## Crystals of space group P6/mmm that contain platinum: formation energy, density of states near the Fermi level and mean nearest-neighbour distance

Using GPAW 26.7.0 with PBEsol, the formation energy, density of states near the Fermi level and mean nearest-neighbour distance of 10 crystals of space group P6/mmm that contain platinum were calculated, and they are listed in the following table. The column for mean atomic mass follows from the formula of each crystal and does not depend on the calculations.

| crystal | formation energy (eV/atom) | DOS within 0.2 eV of the Fermi level (states/eV per atom) | mean nearest-neighbour distance (Å) | mean atomic mass (u) |
|---|---|---|---|---|
| Li2Pt | -0.4660 | 0.236 | 2.49 | 69.7 |
| NaPt3B | -0.4015 | 0.299 | 2.26 | 123.8 |
| LiPt3B | -0.4614 | 0.302 | 2.25 | 120.6 |
| AgPt3B | -0.1872 | 0.335 | 2.25 | 140.8 |
| LaPt3B | -0.6977 | 0.488 | 2.41 | 147.0 |
| CaPt5 | -0.4853 | 0.581 | 2.73 | 169.2 |
| SrPt5 | -0.4906 | 0.590 | 2.75 | 177.2 |
| PtGe2 | 0.2040 | 0.675 | 2.68 | 113.4 |
| LaPt5 | -0.7183 | 0.720 | 2.75 | 185.7 |
| ScPt5 | -0.4574 | 0.768 | 2.69 | 170.1 |

Crystals with a larger mean nearest-neighbour distance mostly have a higher density of states near the Fermi level as well. The tendency does not hold for Li2Pt and AgPt3B. Although the mean nearest-neighbour distance of Li2Pt is larger (2.49 Å against 2.25 Å), its density of states near the Fermi level is lower (0.236 states/eV per atom against 0.335 states/eV per atom). SrPt5 and ScPt5 form another exception: SrPt5 has the larger mean nearest-neighbour distance (2.75 Å against 2.69 Å), but its density of states near the Fermi level of 0.590 states/eV per atom is lower than the 0.768 states/eV per atom of ScPt5.